**Table of computed work function, density of states near the Fermi level and maximum atomic spin moment for films that contain cobalt**

This table gives calculated values of the work function, density of states near the Fermi level and maximum atomic spin moment for 9 films that contain cobalt. The calculations used revPBE and were carried out in SIESTA. Prior to these calculations, the structures were relaxed with PBE.

```
crystal        crystal structure                     film  work function (eV)  DOS within 0.2 eV of the Fermi level (states/eV per atom)  max. spin moment of an atom (μB)
CoRh(11-20)              WC type                    5.3 Å               4.029                                                      1.276                               2.1
CoAg(11-20)                 R-3m                    6.8 Å               3.821                                                      1.073                               2.0
FeCo(010)                   Cmme                    8.1 Å               4.507                                                      1.031                               2.8
CrFeCoSi(110)              F-43m                    4.0 Å               4.356                                                      1.029                               2.7
Fe7Co2C3(100)                  –   8 Å, Co at the surface               3.719                                                      0.866                               2.9
ZnCo(10-10)               P6/mmm                   15.5 Å               4.136                                                      0.778                               1.5
Fe2CoNi(110)              P4/mmm                    8.2 Å               4.404                                                      0.711                               3.0
HfGa2Co3(110)                  –  12 Å, Hf at the surface               3.641                                                      0.641                               0.1
CaCo2P2(100)              I4/mmm                    5.8 Å               3.564                                                      0.519                               0.0
```

The values of the work function span the interval between 3.564 eV, found for CaCo2P2(100), and 4.507 eV, found for FeCo(010). A larger maximum atomic spin moment is, for the most part, accompanied by a larger work function. One deviation concerns Fe7Co2C3(100) and ZnCo(10-10). The maximum atomic spin moment is larger for Fe7Co2C3(100), at 2.9 μB against 1.5 μB, but the work function of Fe7Co2C3(100), 3.719 eV, is smaller than that of ZnCo(10-10), 4.136 eV. A comparison of averages gives a mean work function of 4.247 eV for the 4 crystals that contain iron, against 3.838 eV for all other entries.